Calculations with PBE in VASP 6.6.1 gave the lattice parameter a and minimum direct gap of 8 crystals of space group I-4m2 that contain hydrogen, which are collected in the table. Unlike the other columns, the mean atomic mass was not calculated but derived from the formula.

\begin{tabular}{lrrr}
\hline
crystal & mean atomic mass (u) & a (Å) & minimum direct gap (eV) \\
\hline
KNaPdH4 & 24.6 & 5.6525 & 2.32 \\
KAlH4 & 11.7 & 6.9074 & 4.08 \\
NaLiPdH4 & 20.1 & 5.1183 & 2.32 \\
CsAlH4 & 27.3 & 7.2821 & 4.52 \\
AlTlH4 & 39.2 & 6.8086 & 3.51 \\
NaAlH4 & 9.0 & 6.6494 & 2.28 \\
RbAlH4 & 19.4 & 7.0686 & 4.34 \\
NaAgPdH4 & 34.5 & 5.1559 & 0.94 \\
\hline
\end{tabular}

A larger lattice parameter a mostly goes together with a larger minimum direct gap in this table. One departure from this concerns NaAlH4 and NaLiPdH4. Although the lattice parameter a of NaAlH4 is larger, at 6.6494 Å against 5.1183 Å, its minimum direct gap is smaller, at 2.28 eV against 2.32 eV. The mean minimum direct gap is 1.96 eV among the 4 crystals that contain sodium and 4.11 eV among the remainder. The series NaAlH4 2.28 eV, KAlH4 4.08 eV, RbAlH4 4.34 eV, CsAlH4 4.52 eV replaces one element by the next heavier member of its group each time. The minimum direct gap increases at every step. The largest minimum direct gap in the table is that of CsAlH4, at 4.52 eV, and the smallest is that of NaAgPdH4, at 0.94 eV.